For 14 films that contain oxygen, we calculated the electron affinity and minimum direct gap with LDA, using SIESTA. The results are collected in the table below. All structures were taken from an earlier relaxation with PBEsol.

```
crystal,crystal structure,film,electron affinity (eV),minimum direct gap (eV)
SrHfO3(100),Pnma,5.8 Å,1.52,3.506
RbAuO(110),I4/mmm,14.0 Å,1.86,1.569
HfTiO4(001),P2_1,5.0 Å,2.24,2.770
LiNbO3(11-20),R3c,5.1 Å,3.06,3.461
YAlO3(100),Pnma,8.0 Å,3.09,3.486
MgZnO2(001),I4_1/amd,10.6 Å,3.22,2.919
ZrHfO4(010),P2_1/c,4.8 Å,3.45,4.301
HfPbO3(001),Pnma,8.7 Å,3.67,2.148
Ta2O5(010),Pmmn,6.5 Å,4.08,2.796
InCu3O2(0001),R-3m,6.5 Å,4.09,0.916
HfGeO4(001),I4_1/a,7.8 Å,4.14,3.838
LiTaO3(100),Cmcm,9.9 Å,4.65,3.222
SiO2(100),Pna2_1,10.2 Å,4.95,2.288
GaInO3(100),C2/m,6.3 Å,5.18,1.915
```

We find no clear relation between the electron affinity and the minimum direct gap in this table. Of all the entries, GaInO3(100) reaches the largest electron affinity (5.18 eV), while SrHfO3(100) has the smallest electron affinity (1.52 eV). InCu3O2(0001) and HfGeO4(001) have almost the same electron affinity (4.09 eV and 4.14 eV) but a clearly different minimum direct gap: 0.916 eV against 3.838 eV.